# Work function and density of states near the Fermi level for a set of films with (11-20) faces

Here you find 16 films with (11-20) faces. For each of them, the work function and density of states near the Fermi level were calculated with PBE in VASP 6.6.1, and the table shows the results. Note the two steps: the structures were relaxed with LDA, and the properties were calculated afterwards with a different method.

<table>
<tr><th>crystal</th><th>crystal structure</th><th>film</th><th>work function (eV)</th><th>DOS within 0.2 eV of the Fermi level (states/eV per atom)</th></tr>
<tr><td>AgAu2Sn(11-20)</td><td>P-6m2</td><td>8.3 Å</td><td>4.31</td><td>0.318</td></tr>
<tr><td>ZnCu(11-20)</td><td>R-3m</td><td>7.8 Å</td><td>4.02</td><td>0.282</td></tr>
<tr><td>LaCo2Ge(11-20)</td><td>R-3m</td><td>4.0 Å</td><td>3.35</td><td>0.974</td></tr>
<tr><td>CoIrRu(11-20)</td><td>P3m1</td><td>6.6 Å</td><td>4.51</td><td>1.313</td></tr>
<tr><td>Ge3C(11-20)</td><td>P3m1</td><td>5.3 Å</td><td>4.78</td><td>0.563</td></tr>
<tr><td>Al3CoAu(11-20)</td><td>P3m1</td><td>8.2 Å</td><td>4.63</td><td>0.410</td></tr>
<tr><td>Si2GeC(11-20)</td><td>R3m</td><td>6.6 Å</td><td>4.49</td><td>0.319</td></tr>
<tr><td>SbAs(11-20)</td><td>R3m</td><td>4.0 Å</td><td>4.37</td><td>0.280</td></tr>
<tr><td>ZnPd(11-20)</td><td>R-3m</td><td>7.1 Å</td><td>4.36</td><td>0.333</td></tr>
<tr><td>InNi4Sb(11-20)</td><td>P-6m2</td><td>4.2 Å</td><td>4.47</td><td>1.071</td></tr>
<tr><td>WN(11-20)</td><td>WC type</td><td>4.3 Å</td><td>4.39</td><td>0.630</td></tr>
<tr><td>Sn2AsI(11-20)</td><td>R-3m</td><td>6.4 Å</td><td>4.26</td><td>0.353</td></tr>
<tr><td>BaSi2(11-20)</td><td>P6/mmm</td><td>4.1 Å</td><td>3.29</td><td>0.384</td></tr>
<tr><td>SiGe2C(11-20)</td><td>R3m</td><td>7.1 Å</td><td>4.52</td><td>0.225</td></tr>
<tr><td>GaInSb2(11-20)</td><td>R3m</td><td>6.6 Å</td><td>4.55</td><td>0.084</td></tr>
<tr><td>AuSn(11-20)</td><td>NiAs type</td><td>8.6 Å</td><td>4.38</td><td>0.417</td></tr>
</table>

No clear connection between the density of states near the Fermi level and the work function can be seen in this table. The 3 crystals that contain cobalt have a mean density of states near the Fermi level of 0.899 states/eV per atom, the others one of 0.405 states/eV per atom. With 1.313 states/eV per atom, the density of states near the Fermi level of CoIrRu(11-20) is the highest in this table. The density of states near the Fermi level of GaInSb2(11-20), 0.084 states/eV per atom, is the lowest.